The volumes per atom of 11 crystals of two elements in this table come from PBE calculations in the unnamed code. Mean atomic masses come from the formulas, not from the calculations.

| crystal | structure | mean atomic mass (u) | volume per atom (Å³) |
|---|---|---|---|
| CuH2 | CdI2 type | 21.9 | 9.20 |
| HfB2 | R-3m | 66.7 | 11.74 |
| Ni3O | ReO3 type | 48.0 | 13.06 |
| MoSi7 | P-6m2 | 36.6 | 16.14 |
| MnAs | rock salt | 64.9 | 17.24 |
| SbP5 | P6/mmm | 46.1 | 17.59 |
| Cd2S3 | P-3m1 | 64.2 | 21.34 |
| Ag2Pd | rutile | 107.4 | 24.07 |
| Na2Ag | P6/mmm | 51.3 | 24.69 |
| AuBi | rock salt | 203.0 | 26.26 |
| Yb2Ti | I4/mmm | 131.3 | 30.83 |

Crystals with a higher mean atomic mass mostly have a larger volume per atom as well. HfB2 does not fit this trend. Its mean atomic mass is higher than that of SbP5 (66.7 u against 46.1 u), yet its volume per atom is smaller (11.74 Å³ against 17.59 Å³). The largest volume per atom belongs to Yb2Ti (30.83 Å³), the smallest to CuH2 (9.20 Å³).